### Crystals of space group Pa-3 and their formation energy, density, elastic constant C44 and elastic constant C12

The calculations cover 12 crystals of space group Pa-3. They were run with MACE-MPA-0 in MACE 0.3.16. The table collects the resulting formation energy, density, elastic constant C44 and elastic constant C12.

| crystal | formation energy (eV/atom) | density (g/cm³) | C44 (GPa) | C12 (GPa) |
|---|---|---|---|---|
| PdTe2 | −0.338 | 8.0 | 21 | 40.45 |
| ZrS2O6 | −2.033 | 2.7 | 24 | 56.25 |
| PdSe2 | −0.281 | 7.2 | 26 | 52.70 |
| HfS2O6 | −2.086 | 3.8 | 26 | 48.59 |
| PtSe2 | −0.218 | 9.8 | 28 | 66.81 |
| SnP2 | −0.010 | 4.7 | 32 | 29.36 |
| AlAs | −0.340 | 3.9 | 37 | 41.65 |
| PtSb2 | −0.471 | 10.4 | 40 | 52.96 |
| PtP2 | −0.698 | 8.9 | 82 | 77.25 |
| AlN | −1.091 | 3.4 | 101 | 79.80 |
| RuO2 | −1.056 | 7.3 | 110 | 202.84 |
| IrO2 | −0.854 | 12.2 | 129 | 190.13 |

The elastic constant C44 is highest for IrO2 (129 GPa). It is lowest for PdTe2 (21 GPa). Crystals with a higher elastic constant C12 mostly have a higher elastic constant C44 as well. This is a tendency, not a strict rule. ZrS2O6 and SnP2 do not fit the tendency. ZrS2O6 has a higher elastic constant C12 (56.25 GPa, against 29.36 GPa for SnP2). Its elastic constant C44 is lower all the same (24 GPa, against 32 GPa).